Calculated volume per atom, density and minimum direct gap for crystals of space group C2/m

For 13 crystals of space group C2/m, the volume per atom, density and minimum direct gap were obtained from WC calculations carried out in SIESTA 5.4.2, and the results are compiled below.

| crystal | volume per atom (Å³) | density (g/cm³) | minimum direct gap (eV) |
|---|---|---|---|
| Y2AlN3 | 12.86 | 5.31 | 0.52 |
| LuScO3 | 12.93 | 6.88 | 3.81 |
| PbSbS2Br | 28.08 | 5.59 | 1.24 |
| LuAlO3 | 11.32 | 7.33 | 4.18 |
| TaAlO4 | 11.84 | 6.36 | 4.40 |
| Mg5ZnS6 | 17.47 | 3.00 | 2.21 |
| AlIn2N3 | 11.54 | 7.16 | 0.95 |
| Sc5InN6 | 11.48 | 5.11 | 1.20 |
| ZrHf4O10 | 10.71 | 9.97 | 3.60 |
| Cd4PbS5 | 20.95 | 6.48 | 1.44 |
| Mg2TiGeO6 | 9.58 | 4.60 | 2.42 |
| Mg3ZnF8 | 11.36 | 3.54 | 5.86 |
| AgNbO3 | 15.53 | 5.32 | 1.64 |

Among the crystals listed, ZrHf4O10 exhibits the highest density, at 9.97 g/cm³, while Mg5ZnS6 exhibits the lowest, at 3.00 g/cm³. The density and the volume per atom of the listed crystals do not appear to be correlated in any clear way. Densities are calculated from the mean atomic mass and the volume per atom as their quotient. When u and Å³ are used, a factor of 1.6605 gives the value in g/cm³. Similar densities are obtained for TaAlO4 and Cd4PbS5 (6.36 g/cm³ against 6.48 g/cm³), whereas their volumes per atom are clearly distinct (11.84 Å³ against 20.95 Å³). When the crystals are divided according to whether they contain magnesium, mean densities of 3.71 g/cm³ (for the 3 that do) and 6.55 g/cm³ (for the others) are obtained.